For 9 crystals of space group P4/mmm, the table gives the volume per atom and density as calculated with PBEsol in GPAW. The column of mean atomic mass comes from the formula, not from the calculations. Calculations of this kind do not establish that each of these crystals can be prepared, and some are purely hypothetical.

```
crystal    volume per atom (Å³)  density (g/cm³)  mean atomic mass (u)
Al5Co                      14.6            3.679                    32
Cs2NaInI6                  43.4            4.462                   117
FeSi2                      12.3            5.028                    37
LaYSc2O6                   12.8            5.384                    41
GeSnTeSe                   26.4            6.266                    99
TeSe                       26.6            6.439                   103
BaPd2AsP                   20.7            7.321                    91
Hf2W2PbS6                  19.3            8.815                   102
GaCo4Ni3                   10.8            9.229                    60
```

In the table, the largest volume per atom belongs to Cs2NaInI6 (43.4 Å³) and the smallest volume per atom to GaCo4Ni3 (10.8 Å³). In general, the mean atomic mass is higher for crystals whose volume per atom is larger. Against this tendency, Al5Co has a larger volume per atom than GaCo4Ni3 (14.6 Å³ and 10.8 Å³) and still a lower mean atomic mass (32 u and 60 u).